### Maximum zone-centre phonon frequency without LO shift and Poisson's ratio of crystals of space group R3m

Here 11 crystals of space group R3m are set side by side by their maximum zone-centre phonon frequency without LO shift and Poisson's ratio. Every value was computed with PET-OMAD-S using UPET.

| crystal | max. phonon at Γ, no LO shift (cm⁻¹) | Poisson's ratio |
|---|---|---|
| In2SbAs | 202.3 | 0.290 |
| NbVBC | 699.2 | 0.251 |
| HfVMoC2 | 675.8 | 0.298 |
| YSc2Ga2N5 | 666.0 | 0.320 |
| TiVMoC2 | 695.1 | 0.305 |
| AuSbTe2 | 137.5 | 0.373 |
| MgCdSe2 | 272.6 | 0.377 |
| GaBN2 | 1057.4 | 0.264 |
| Zr3Ta2Nb2N7 | 600.8 | 0.292 |
| MgZn2CdS4 | 382.1 | 0.341 |
| ZnCd4Te5 | 184.1 | 0.335 |

The maximum zone-centre phonon frequency without LO shift spans a range from 137.5 cm⁻¹ for AuSbTe2 up to 1057.4 cm⁻¹ for GaBN2. In most cases, the crystals with the higher Poisson's ratio turn out to be the ones with the lower maximum zone-centre phonon frequency without LO shift. The comparison between YSc2Ga2N5 and In2SbAs breaks the pattern. The Poisson's ratio is 0.320 for YSc2Ga2N5 and 0.290 for In2SbAs, but the maximum zone-centre phonon frequency without LO shift of YSc2Ga2N5, 666.0 cm⁻¹, is higher than the 202.3 cm⁻¹ found for In2SbAs. Also at odds with the trend are TiVMoC2 and Zr3Ta2Nb2N7. The Poisson's ratio of TiVMoC2 is higher (0.305 against 0.292 for Zr3Ta2Nb2N7), and yet Zr3Ta2Nb2N7 shows a maximum zone-centre phonon frequency without LO shift of 600.8 cm⁻¹ while that of TiVMoC2 is 695.1 cm⁻¹, so it is TiVMoC2 whose maximum zone-centre phonon frequency without LO shift is higher. Among the 3 entries that contain nitrogen, the mean maximum zone-centre phonon frequency without LO shift is 774.7 cm⁻¹, while for the others it is 406.1 cm⁻¹. It is worth keeping in mind that such calculations do not reveal whether every one of these crystals can be synthesised. Some are known only as theoretical structures.